For 8 crystals that contain niobium, the mean nearest-neighbour distance and minimum optical phonon frequency were obtained from MACE-MPA-0 calculations in MACE 0.3.16 and are collected in the following table. No calculation is involved in the mean atomic mass, which is fixed by the formula of each compound.

<table>
<tr><th>crystal</th><th>mean atomic mass (u)</th><th>mean nearest-neighbour distance (Å)</th><th>min. optical phonon at Γ (cm⁻¹)</th></tr>
<tr><td>Li2TaNbO6 (C2)</td><td>38</td><td>2.0042</td><td>41.1</td></tr>
<tr><td>Ca2NbSnO6 (I4/m)</td><td>39</td><td>2.1381</td><td>-166.6</td></tr>
<tr><td>Hf2Ti2NbN5 (Cm)</td><td>62</td><td>2.1618</td><td>99.2</td></tr>
<tr><td>Sr2ZrNbO6 (Pmm2)</td><td>46</td><td>2.1876</td><td>-50.0</td></tr>
<tr><td>KSrNb2O6 (P4/mmm)</td><td>41</td><td>2.1992</td><td>68.5</td></tr>
<tr><td>HfNbW2C4 (Pmm2)</td><td>86</td><td>2.2014</td><td>109.4</td></tr>
<tr><td>Nb4AsP3 (Cm)</td><td>67</td><td>2.5320</td><td>127.9</td></tr>
<tr><td>NbSi2 (Cmcm)</td><td>50</td><td>2.5320</td><td>79.5</td></tr>
</table>

Of all entries, Nb4AsP3 shows the highest minimum optical phonon frequency (127.9 cm⁻¹) and Ca2NbSnO6 the lowest (-166.6 cm⁻¹). A higher minimum optical phonon frequency is generally accompanied by a higher mean atomic mass, although the trend is not strict. A deviation is observed for Li2TaNbO6 compared with Ca2NbSnO6. Its minimum optical phonon frequency is higher (41.1 cm⁻¹ against -166.6 cm⁻¹), but its mean atomic mass (38 u) is lower than that of Ca2NbSnO6 (39 u). Imaginary phonon frequencies are listed in the table as negative values. Their presence indicates that the structure is not stable in this form.